Using GFN1-xTB as implemented in tblite, we obtain the longitudinal speed of sound and volume per atom of 18 crystals that contain phosphorus, shown in the table.

| crystal | longitudinal speed of sound (km/s) | volume per atom (Å³) |
|---|---|---|
| B4AsP3 (Cm) | 9.75 | 12.3 |
| Al3BAsP3 (Pmm2) | 6.91 | 19.0 |
| InP (NiAs type) | 4.99 | 20.6 |
| Al4AsP3 (P-43m) | 6.63 | 21.4 |
| Al5As2P3 (Cm) | 6.28 | 21.4 |
| Al4As3P (Pm) | 5.57 | 21.5 |
| Al4As3P (Amm2) | 5.58 | 21.5 |
| Al4GaAsP4 (I-4) | 6.39 | 21.6 |
| GaAlP2 (Pmn2_1) | 6.25 | 21.9 |
| Al3Ga3AsP5 (Cm) | 5.79 | 22.0 |
| Al3Ga3As5P (P3m1) | 4.82 | 22.6 |
| Al2GaInP4 (Pm) | 5.90 | 22.7 |
| Ga5InP6 (Cm) | 5.55 | 22.9 |
| Ga4SbAsP2 (Pmm2) | 4.78 | 24.3 |
| InP (zinc blende) | 4.75 | 26.7 |
| In4AsP3 (Amm2) | 4.39 | 26.9 |
| In4AsP3 (Cm) | 4.38 | 26.9 |
| In5As3P2 (R3m) | 3.96 | 27.4 |

The highest longitudinal speed of sound belongs to B4AsP3, with 9.75 km/s. At the other end, the longitudinal speed of sound of In5As3P2 is lowest, with 3.96 km/s. The longitudinal speed of sound and the volume per atom run in opposite directions, with a higher longitudinal speed of sound generally going with a smaller volume per atom. Compared with InP (NiAs type), GaAlP2 has a higher longitudinal speed of sound (6.25 km/s against 4.99 km/s) but a larger volume per atom (21.9 Å³ against 20.6 Å³), contrary to the trend. The comparison of Al2GaInP4 with Al4As3P (Pm) yields another exception. Here Al2GaInP4 shows the higher longitudinal speed of sound, 5.90 km/s against 5.57 km/s, and nonetheless its volume per atom is larger, 22.7 Å³ against 21.5 Å³. Averaged over the 7 crystals that contain indium, the longitudinal speed of sound is 4.85 km/s, compared with 6.25 km/s for the rest. These calculations leave open whether all the crystals can be made, since some of them are known only from theory.